Mean nearest-neighbour distance, minimum optical phonon frequency, maximum zone-centre phonon frequency without LO shift and band gap of crystals that contain lithium

For 12 crystals that contain lithium we calculated the mean nearest-neighbour distance, minimum optical phonon frequency, maximum zone-centre phonon frequency without LO shift and band gap with r2SCAN, using GPAW, and collected the results in the table below.

| crystal | mean nearest-neighbour distance (Å) | min. optical phonon at Γ (cm⁻¹) | max. phonon at Γ, no LO shift (cm⁻¹) | band gap (eV) |
|---|---|---|---|---|
| Li3Ag (Fm-3m) | 2.80 | 174 | 359 | 0.000 |
| LiAl2Cu (Heusler) | 2.60 | 192 | 446 | 0.000 |
| LiInSe2 (P-4m2) | 2.56 | 62 | 341 | 1.692 |
| Li2TlCd (F-43m) | 2.94 | 106 | 296 | 0.000 |
| Li2Se (antifluorite) | 2.60 | 280 | 348 | 3.478 |
| KLiTe2 (P6_3/mmc) | 3.03 | -41 | 200 | 0.331 |
| Li2GaIr (F-43m) | 2.58 | 169 | 442 | 0.000 |
| LiPtSi (half-Heusler) | 2.47 | 252 | 432 | 0.000 |
| LiCrRu2 (Heusler) | 2.51 | 111 | 517 | 0.000 |
| LiIn2Pt (Heusler) | 2.83 | 110 | 306 | 0.000 |
| Li2AgSn (F-43m) | 2.84 | 121 | 334 | 0.000 |
| LiAgSe (half-Heusler) | 2.68 | 112 | 216 | 0.310 |

As a rule, the maximum zone-centre phonon frequency without LO shift is lower where the mean nearest-neighbour distance is larger. This is a tendency, not a strict law. Li2AgSn and LiAgSe are an example where the tendency fails: the mean nearest-neighbour distance of Li2AgSn is larger (2.84 Å against 2.68 Å), and still its maximum zone-centre phonon frequency without LO shift, 334 cm⁻¹, is higher than the 216 cm⁻¹ found for LiAgSe.

Likewise, the mean nearest-neighbour distance of LiAl2Cu (2.60 Å) is larger than the mean nearest-neighbour distance of LiInSe2 (2.56 Å), whereas the maximum zone-centre phonon frequency without LO shift of LiAl2Cu (446 cm⁻¹) is higher than that of LiInSe2 (341 cm⁻¹). The mean nearest-neighbour distance ranges from 2.47 Å for LiPtSi to 3.03 Å for KLiTe2. When a frequency in the phonon table is negative, read it as imaginary. This indicates that the crystal is not stable in the structure we computed.